# Comparing maximum shift of a host atom and maximum atomic spin moment among point defects in crystals that contain bromine

Below, 8 point defects in crystals that contain bromine are compared by their maximum shift of a host atom and maximum atomic spin moment, each calculated with PBEsol as implemented in GPAW.

```
crystal   crystal structure                                                                    defect  max. shift of a host atom (Å)  max. spin moment of an atom (μB)
Li4BrCl3               C2/m  Br interstitial, +3% biaxial strain in the (001) plane, cell of 33 atoms                            1.4                              0.32
RbBr              rock salt                                         Br interstitial, cell of 33 atoms                            0.3                              0.28
Li5BrCl4               Immm                                         Cl interstitial, cell of 31 atoms                            1.3                              0.21
CsBr              CsCl type                                         Li interstitial, cell of 33 atoms                            0.5                              0.07
LiBr               wurtzite                                              Br vacancy, cell of 35 atoms                            0.2                              0.02
Na5BrCl4               R-3m                                Cl vacancy (site 1 of 2), cell of 29 atoms                            0.0                              0.01
Cs3I2Br                Cmmm                                               I vacancy, cell of 23 atoms                            0.0                              0.01
Sr3AsBr3              Pm-3m                                       Br-on-As antisite, cell of 28 atoms                            0.1                              0.00
```

Among these crystals, the Br interstitial in Li4BrCl3 has the largest maximum atomic spin moment at 0.32 μB, while the Br-on-As antisite in Sr3AsBr3 has the smallest at 0.00 μB. Broadly, crystals with a larger maximum atomic spin moment also tend to have a larger maximum shift of a host atom. Not every crystal follows this pattern. Compare the Cl vacancy in Na5BrCl4 and the Br-on-As antisite in Sr3AsBr3, whose maximum atomic spin moment values are 0.01 μB and 0.00 μB, respectively. Although the maximum atomic spin moment of the Cl vacancy in Na5BrCl4 is larger, its maximum shift of a host atom (0.0 Å) is smaller than that of the Br-on-As antisite in Sr3AsBr3 (0.1 Å).